Computed distance to the site's neighbours and change in volume per atom for point defects in crystals that contain tantalum

The table gives the distance to the site's neighbours and change in volume per atom of 9 point defects in crystals that contain tantalum, all of which I computed at the CHGNet 0.3.0 level using the chgnet package.

| crystal | crystal structure | defect | mean distance to neighbours (Å) | change in volume (%) |
|---|---|---|---|---|
| Li2TaNbO6 | R-3 | W-doped, cell of 40 atoms | 1.96 | −0.709 |
| TaB2 | P6/mmm | 25% Nb | 2.47 | 0.510 |
| TaInO4 | P2/c | 6.25% P | 2.48 | 5.149 |
| TaWMo2P4 | Pmm2 | 12.5% As, −0.8% biaxial strain in the (001) plane | 2.52 | 1.417 |
| TaNbRu2 | P4/mmm | 25% W, −0.8% biaxial strain in the (001) plane | 2.72 | −0.556 |
| TaAl3 | I4/mmm | V-doped, cell of 36 atoms | 2.76 | −0.787 |
| TaMo | Cmmm | 6.25% Nb | 2.83 | 0.438 |
| TaCr2 | cubic Laves | 25% Ti | 2.88 | −1.394 |
| TaSi2 | Fddd | 25% Zr | 2.92 | 3.030 |

No consistent trend links the change in volume per atom to the distance to the site's neighbours among these crystals. The distance to the site's neighbours ranges from 1.96 Å for W-doped Li2TaNbO6 to 2.92 Å for TaSi2 with 25% Zr.